### Mean nearest-neighbour distance and elastic constant C44, calculated for crystals that contain zirconium

This table holds calculated mean nearest-neighbour distance and elastic constant C44 for 14 crystals that contain zirconium. The method was SevenNet-l3i5, and the program was SevenNet.

| crystal | mean nearest-neighbour distance (Å) | C44 (GPa) |
|---|---|---|
| ZrHf3N4 (R-3m) | 2.26 | 147.32 |
| ZrGe2SnO6 (P4/mmm) | 2.20 | 35.45 |
| Zr5CN4 (I4/mmm) | 2.30 | 105.08 |
| Zr4Ta3VC4N4 (P3m1) | 2.25 | 60.46 |
| ZrMoN2 (P-3m1) | 2.26 | 110.33 |
| NaLaZr2O6 (P4/mmm) | 2.24 | 48.12 |
| ZrGe3Sn4 (P3m1) | 2.64 | 5.97 |
| Sr2ZrNbO6 (P4/mmm) | 2.22 | 48.09 |
| Mg2ZrHfO6 (P4/mmm) | 2.21 | 40.23 |
| ZrHfGe2O6 (P4/mmm) | 2.19 | 35.81 |
| Zr2TiSiO8 (I-4m2) | 1.80 | 46.80 |
| ZrAl3 (Cu3Au type) | 2.90 | 27.37 |
| Zr2HfPb3O9 (P3m1) | 2.13 | 36.66 |
| Zr4Ni7Ge6 (Im-3m) | 2.52 | 59.50 |

ZrAl3 has the largest mean nearest-neighbour distance in the table, 2.90 Å. The smallest belongs to Zr2TiSiO8, with 1.80 Å. Elastic constant C44 and mean nearest-neighbour distance show no clear relation in this table.